## Calculated volume per atom and band gap of crystals that contain tellurium

For 20 crystals that contain tellurium, the volume per atom and band gap given below were calculated at the r2SCAN+rVV10 level using VASP 6.6.1.

| crystal | volume per atom (Å³) | band gap (eV) |
|---|---|---|
| MoTeS (P6_3mc) | 21.4 | 0.596 |
| HfMoTeS3 (P3m1) | 21.4 | 0.000 |
| Mo2TeSe3 (P3m1) | 21.9 | 0.752 |
| WTeSe (P-6m2) | 23.1 | 0.620 |
| W4Te3Se2S3 (Pm) | 23.1 | 0.000 |
| W3Te4S2 (P1) | 23.8 | 0.978 |
| WMo3Te5Se3 (Pm) | 24.1 | 0.931 |
| WMo3Te7Se (P3m1) | 25.1 | 0.640 |
| HfMoTe2Se2 (P3m1) | 25.4 | 0.000 |
| B2Te5 (I4/m) | 26.5 | 0.859 |
| B2Te3 (R-3c) | 27.3 | 0.538 |
| GaBiTeSe2 (R3m) | 27.5 | 0.409 |
| CdSnTeSe (Pm) | 27.6 | 0.000 |
| HgTe (NiAs type) | 28.4 | 0.000 |
| Sb4Te2Se3S (Pm) | 28.8 | 0.432 |
| AgBiTe2 (P4/mmm) | 29.4 | 0.000 |
| Sn4Te3S (Cmc2_1) | 30.7 | 0.625 |
| Na2Te (antifluorite) | 31.8 | 2.634 |
| BiSbTe2Se (R3m) | 32.1 | 0.339 |
| EuTe (rock salt) | 34.2 | 0.000 |

Comparing volume per atom with band gap across the table reveals no clear trend.